PBE calculations in VASP give the density of states near the Fermi level and defect formation energy of the 16 carbon interstitials listed here.

| crystal | crystal structure | defect | DOS within 0.4 eV of the Fermi level (states/eV per atom) | defect formation energy (eV) |
|---|---|---|---|---|
| HfTaNbC3 | P3m1 | C interstitial, cell of 25 atoms | 0.3 | 4.6 |
| HfTa2Mo2C5 | C2/m | C interstitial, cell of 31 atoms | 0.4 | 4.3 |
| Co3NiSi8 | I4/mmm | C interstitial, cell of 25 atoms | 0.2 | 3.6 |
| NbMoN2 | P-6m2 | C interstitial, cell of 37 atoms | 0.4 | 3.6 |
| La2C3 | I-43d | C interstitial, cell of 41 atoms | 0.5 | 3.0 |
| Ir | fcc | C interstitial, cell of 28 atoms | 1.0 | 2.7 |
| Al6CoNi3Ru2 | Cmmm | C interstitial, cell of 37 atoms | 0.4 | 2.6 |
| BaPtP | P2_13 | C interstitial, cell of 25 atoms | 0.4 | 2.6 |
| Al3Cu2 | P-3m1 | C interstitial, cell of 31 atoms | 0.3 | 2.1 |
| Si4Ge3C | P-43m | C interstitial, cell of 33 atoms | 0.2 | 1.9 |
| Ta3B2 | P4/mbm | C interstitial, cell of 31 atoms | 0.3 | 1.9 |
| BaBiO3 | C2/m | C interstitial, cell of 31 atoms | 0.0 | 1.1 |
| NbAlMoC | P-6m2 | C interstitial, cell of 33 atoms | 0.5 | 0.8 |
| Mo2N | P6_3/mmc | C interstitial, cell of 25 atoms | 0.5 | -0.5 |
| Hf3N2 | R-3m | C interstitial, cell of 36 atoms | 0.3 | -1.3 |
| Zr | P6/mmm | C interstitial, cell of 37 atoms | 1.0 | -1.6 |

Across this table, defect formation energy and density of states near the Fermi level are not clearly related. Averaged over the 3 crystals that contain tantalum, the defect formation energy is 3.6 eV, against 1.6 eV for the others. The defects are neutral, and their energies refer to atoms exchanged with the pure elements.